This table lists 9 crystals of space group R-3m together with their density, effective electron mass and mean nearest-neighbour distance, each computed with PW91 as implemented in GPAW.

```
crystal     density (g/cm³)  electron mass (mₑ)  mean nearest-neighbour distance (Å)
ScInN2                 6.41               0.724                                 2.28
SrPbF4                 5.96               0.619                                 2.54
BaSrF4                 4.50               0.502                                 2.57
Rb4PdPtF12             4.27               5.154                                 2.21
BaMgS2                 3.76               0.454                                 2.84
LiCuCl2                3.44               0.384                                 2.57
Al4C3                  2.92               0.350                                 1.98
Mg6As3P                2.85               0.097                                 2.63
Mg6AsP3                2.34               0.302                                 2.61
```

On the whole, the data show a positive tendency, with a higher density mostly found alongside a larger effective electron mass. Rb4PdPtF12 and SrPbF4 run counter to this tendency. The effective electron mass of Rb4PdPtF12 (5.154 mₑ) exceeds that of SrPbF4 (0.619 mₑ), whereas the density of Rb4PdPtF12 (4.27 g/cm³) is lower than that of SrPbF4 (5.96 g/cm³). The 3 crystals that contain magnesium have a mean density of 2.98 g/cm³, compared with 4.58 g/cm³ for the remainder.